Calculated ionisation energy, electron affinity and band gap of films that contain arsenic

For each of 10 films that contain arsenic, ionisation energy, electron affinity and band gap are given. These were obtained with PBE+D4, run in VASP. Structures were relaxed beforehand with PBEsol, not with the method used here.

| crystal | crystal structure | film | ionisation energy (eV) | electron affinity (eV) | band gap (eV) |
|---|---|---|---|---|---|
| In3Sb2As(010) | Imm2 | 6.8 Å | 4.71 | 4.45 | 0.3 |
| GaIn2SbAs2(11-20) | P3m1 | 6.5 Å | 4.85 | 4.50 | 0.3 |
| In2SbAs(110) | – | 9 Å, Sb at the surface | 4.43 | 3.78 | 0.6 |
| GaAlAs2(11-20) | P3m1 | 6.0 Å | 5.36 | 4.52 | 0.8 |
| InAs(110) | – | 9 Å, As at the surface | 4.88 | 4.02 | 0.9 |
| AlBBiAs(11-20) | R3m | 3.9 Å | 4.92 | 3.85 | 1.1 |
| GaAs(11-20) | wurtzite | 12.0 Å | 4.99 | 3.86 | 1.1 |
| GaInAsP(11-20) | P3m1 | 8.1 Å | 5.20 | 3.73 | 1.5 |
| LiInAsCl(11-20) | R3m | 8.4 Å | 5.18 | 3.56 | 1.6 |
| In2AsP(11-20) | R3m | 4.2 Å | 5.20 | 3.56 | 1.6 |

The highest ionisation energy is found for GaAlAs2(11-20) (5.36 eV), the lowest for In2SbAs(110) (4.43 eV). A higher ionisation energy mostly goes with a larger band gap here. The trend is not followed by GaAlAs2(11-20) and LiInAsCl(11-20). The ionisation energy of GaAlAs2(11-20) is higher (5.36 eV, against 5.18 eV for LiInAsCl(11-20)), while the band gap of GaAlAs2(11-20), at 0.8 eV, is smaller than the 1.6 eV of LiInAsCl(11-20). The 3 crystals that contain antimony have a mean ionisation energy of 4.66 eV, the others a mean of 5.10 eV.